### Calculated band gap, mean nearest-neighbour distance, surface energy and ionisation energy of films that contain gallium

Listed below are 8 films that contain gallium together with their band gap, mean nearest-neighbour distance, surface energy and ionisation energy, as calculated with PBE in GPAW 26.7.0.

```
crystal,crystal structure,film,band gap (eV),mean nearest-neighbour distance (Å),surface energy (J/m²),ionisation energy (eV)
Cs2GaAgCl6(11-20),P-3m1,14.8 Å,2.245,2.637,0.116,5.6
GaAs(001),Pa-3,3.5 Å,1.702,2.446,0.252,5.5
GaBAs2(11-20),R3m,11.2 Å,0.327,2.173,0.366,4.7
NaGaSe2(101),I4/mcm,9.9 Å,1.923,2.542,0.390,5.4
Al2Ga3As5(11-20),R3m,4.1 Å,1.737,2.430,0.491,5.4
Ga2InAs3(100),I-4m2,6.2 Å,0.332,2.535,0.551,4.9
AlGaS3(001),C2/m,13.8 Å,1.394,2.298,0.573,6.5
Ga2AsP(100),Pmn2_1,7.9 Å,1.212,2.404,0.625,5.2
```

In this set, no crystal exceeds Cs2GaAgCl6(11-20) in band gap (2.245 eV), and none falls below GaBAs2(11-20) (0.327 eV). Crystals with a larger mean nearest-neighbour distance mostly show a larger band gap too, even if a few do not follow this pattern. The tendency breaks down for Ga2InAs3(100) and Al2Ga3As5(11-20): Ga2InAs3(100) has the larger mean nearest-neighbour distance of the two (2.535 Å against 2.430 Å), yet its band gap (0.332 eV) is smaller than that of Al2Ga3As5(11-20) (1.737 eV).